Crystals that contain niobium: formation energy, mean nearest-neighbour distance and density

Using SIESTA with revPBE, we calculated the formation energy, mean nearest-neighbour distance and density of 17 crystals that contain niobium. Here are the numbers.

<table>
<tr><th>crystal</th><th>structure</th><th>formation energy (eV/atom)</th><th>mean nearest-neighbour distance (Å)</th><th>density (g/cm³)</th></tr>
<tr><td>Na2TaNbO6</td><td>P4/mmm</td><td>-2.490</td><td>2.1640</td><td>5.4</td></tr>
<tr><td>LiNbO3</td><td>R-3c</td><td>-2.475</td><td>2.0124</td><td>4.4</td></tr>
<tr><td>Li2TaNbO6</td><td>R3</td><td>-2.575</td><td>1.9520</td><td>5.7</td></tr>
<tr><td>Ta3NbO10</td><td>Pm</td><td>-2.772</td><td>1.9460</td><td>6.6</td></tr>
<tr><td>Nb4SiCN2</td><td>I4/mmm</td><td>-0.421</td><td>2.2702</td><td>7.2</td></tr>
<tr><td>Nb6P5C</td><td>P2/m</td><td>-0.649</td><td>2.3996</td><td>6.4</td></tr>
<tr><td>ZrNbN2</td><td>P-6m2</td><td>-1.440</td><td>2.2505</td><td>7.6</td></tr>
<tr><td>TaNbC2</td><td>P4/mmm</td><td>-0.651</td><td>2.2478</td><td>10.9</td></tr>
<tr><td>TaNbRu2</td><td>P4/mmm</td><td>-0.290</td><td>2.7373</td><td>12.1</td></tr>
<tr><td>NbWMo3</td><td>Fmm2</td><td>-0.047</td><td>2.7479</td><td>11.4</td></tr>
<tr><td>TaNb2VN4</td><td>R3m</td><td>-1.021</td><td>2.1692</td><td>9.4</td></tr>
<tr><td>TaNbMo2</td><td>P2/m</td><td>-0.087</td><td>2.7809</td><td>11.3</td></tr>
<tr><td>TiNbGe4</td><td>F222</td><td>-0.323</td><td>2.6818</td><td>7.1</td></tr>
<tr><td>Nb2Cu</td><td>P4/mmm</td><td>0.682</td><td>2.6212</td><td>7.5</td></tr>
<tr><td>KNbO3</td><td>Amm2</td><td>-2.450</td><td>2.0817</td><td>4.3</td></tr>
<tr><td>ZrHfNbN3</td><td>Imm2</td><td>-1.542</td><td>2.2485</td><td>9.5</td></tr>
<tr><td>Na2TaNbO6</td><td>R3</td><td>-2.529</td><td>2.0391</td><td>5.5</td></tr>
</table>

Broadly speaking, the crystals whose formation energy is higher are also the ones whose mean nearest-neighbour distance is larger. For TaNbC2 against ZrNbN2 it works the other way: the higher formation energy belongs to TaNbC2 (-0.651 eV/atom against -1.440 eV/atom), but the mean nearest-neighbour distance of TaNbC2 is smaller (2.2478 Å against 2.2505 Å).